**Calculated electron affinity, ionisation energy and minimum direct gap for films with (10-10) faces**

This table gives the electron affinity, ionisation energy and minimum direct gap of 10 films with (10-10) faces. The values are results of calculations with revTPSS in VASP. Before these calculations, all structures were relaxed with PBEsol.

| crystal | crystal structure | film | electron affinity (eV) | ionisation energy (eV) | minimum direct gap (eV) |
|---|---|---|---|---|---|
| GeC(10-10) | wurtzite | 14.0 Å, H-capped | 1.95 | 4.381 | 2.431 |
| Si(10-10) | P6_3/mmc | 16.6 Å, H-capped | 3.96 | 4.537 | 0.581 |
| HgS(10-10) | P6_3mc | 3.6 Å | 4.10 | 5.108 | 1.012 |
| CdTe(10-10) | – | 12 Å, Te at the surface | 3.83 | 5.304 | 1.473 |
| ZnBe3Cd2Te3Se3(10-10) | P31m | 12.2 Å | 3.51 | 5.472 | 1.958 |
| Cd3Te2S(10-10) | – | 12 Å, S at the surface | 4.23 | 5.518 | 1.290 |
| Cd3Te2Se(10-10) | – | 12 Å, Se at the surface | 4.14 | 5.532 | 1.393 |
| AlN(10-10) | wurtzite | 16.2 Å | 2.75 | 5.658 | 3.018 |
| CdS(10-10) | wurtzite | 14.3 Å | 4.36 | 5.916 | 1.552 |
| BeO(10-10) | wurtzite | 9.3 Å | 1.18 | 7.070 | 5.958 |

The electron affinity spans a range from 1.18 eV for BeO(10-10) to 4.36 eV for CdS(10-10). The minimum direct gap and the electron affinity tend to move in opposite directions. Where the minimum direct gap is larger, the electron affinity is mostly smaller. Not every pair follows this. CdS(10-10) has a minimum direct gap of 1.552 eV, and Si(10-10) one of 0.581 eV. The electron affinity of CdS(10-10) is larger, however, at 4.36 eV compared with 3.96 eV. Of the crystals listed, 5 contain cadmium. Their mean electron affinity is 4.01 eV. The mean for the remainder is 2.79 eV.